Calculated net spin moment per atom, degree of spin polarisation near the Fermi level and density of states near the Fermi level of crystals that contain gallium

For 9 crystals that contain gallium, the net spin moment per atom, degree of spin polarisation near the Fermi level and density of states near the Fermi level are given in the following table. The values were obtained from calculations with PBE in SIESTA 5.4.2. The structures were not relaxed in these calculations. They had already been relaxed with PBEsol.

\begin{tabular}{lrrr}
\hline
crystal & net moment per atom (μB) & degree of spin polarisation (\%) & DOS within 0.2 eV of the Fermi level (states/eV per atom) \\
\hline
Mn2GaRh (P4/mmm) & 1.92 & 24 & 0.60 \\
Mn3GaN (Pm-3m) & 0.58 & 30 & 0.67 \\
LaMnGa2 (P4/mmm) & 0.80 & 32 & 0.76 \\
MnGaNi2 (Heusler) & 1.02 & 33 & 0.66 \\
GaFe3 (Cu3Au type) & 1.75 & 40 & 0.43 \\
MnGa2Hg2 (Fmmm) & 0.25 & 61 & 0.45 \\
ScTiGa2O6 (R3) & 0.10 & 97 & 0.48 \\
GaFe2BiO6 (R3) & 0.60 & 100 & 0.49 \\
CrGaF5 (Immm) & 0.57 & 100 & 0.16 \\
\hline
\end{tabular}

A higher degree of spin polarisation near the Fermi level mostly goes with a lower density of states near the Fermi level in this table, but not in every case. The trend does not hold everywhere. Compared with GaFe3, GaFe2BiO6 has a higher degree of spin polarisation near the Fermi level (100 % against 40 %), but its density of states near the Fermi level is higher (0.49 states/eV per atom against 0.43 states/eV per atom).